Young's modulus, bulk modulus and minimum direct gap for a set of crystals of two elements

For 9 crystals of two elements, the Young's modulus, bulk modulus and minimum direct gap were calculated with PBEsol using VASP, and the results are collected in the following table.

<table>
<tr><th>crystal</th><th>Young's modulus (GPa)</th><th>bulk modulus (GPa)</th><th>minimum direct gap (eV)</th></tr>
<tr><td>LiI (zinc blende)</td><td>13</td><td>16.1</td><td>4.323</td></tr>
<tr><td>Li2Te (antifluorite)</td><td>46</td><td>27.5</td><td>3.143</td></tr>
<tr><td>MgSe (zinc blende)</td><td>41</td><td>48.0</td><td>2.523</td></tr>
<tr><td>AlS (Pnnm)</td><td>40</td><td>30.1</td><td>1.904</td></tr>
<tr><td>TlCl (CsCl type)</td><td>31</td><td>30.4</td><td>1.796</td></tr>
<tr><td>Au2Se (Pn-3m)</td><td>6</td><td>66.1</td><td>1.750</td></tr>
<tr><td>AgCl (wurtzite)</td><td>7</td><td>38.8</td><td>1.044</td></tr>
<tr><td>GeSe (R3m)</td><td>83</td><td>49.5</td><td>0.281</td></tr>
<tr><td>FeF2 (rutile)</td><td>90</td><td>112.0</td><td>0.191</td></tr>
</table>

- Of all the entries, LiI reaches the largest minimum direct gap and FeF2 the smallest minimum direct gap, at 4.323 eV and 0.191 eV respectively.
- On the whole, a larger minimum direct gap goes with a lower bulk modulus in this table.
- Compared with TlCl, MgSe has the larger minimum direct gap (2.523 eV against 1.796 eV). Even so, its bulk modulus is higher: 48.0 GPa against 30.4 GPa.